### Crystals that contain tin and their band gaps

So far, 8 crystals that contain tin have been calculated with mBJ in VASP, and their band gaps are listed in the table. Before these calculations, all structures were relaxed with rev-vdW-DF2. Unlike the other columns, the mean atomic mass comes from the formula and not from the calculations.

| crystal | structure | band gap (eV) | mean atomic mass (u) |
|---|---|---|---|
| GeSn3O4 | C2/m | 0.5 | 61.59 |
| Sn4SeS3 | Imm2 | 0.6 | 81.25 |
| GeSnO2 | P2_1/m | 0.9 | 55.83 |
| GeSnO2 | P4/nmm | 1.2 | 55.83 |
| CdSnO2 | P2_1/m | 1.2 | 65.78 |
| GeSnO2 | Pma2 | 2.3 | 55.83 |
| ZnSnO2 | P4mm | 2.6 | 54.02 |
| MgSnO2 | P4/nmm | 2.8 | 43.75 |

At 2.8 eV, the band gap of MgSnO2 is the largest in the set, while GeSn3O4 comes lowest with 0.5 eV. Where the mean atomic mass is higher, the band gap is usually smaller. For CdSnO2 and GeSnO2 (P2_1/m), things go the other way: CdSnO2 leads in mean atomic mass with 65.78 u against 55.83 u, but its band gap is larger, at 1.2 eV compared with 0.9 eV.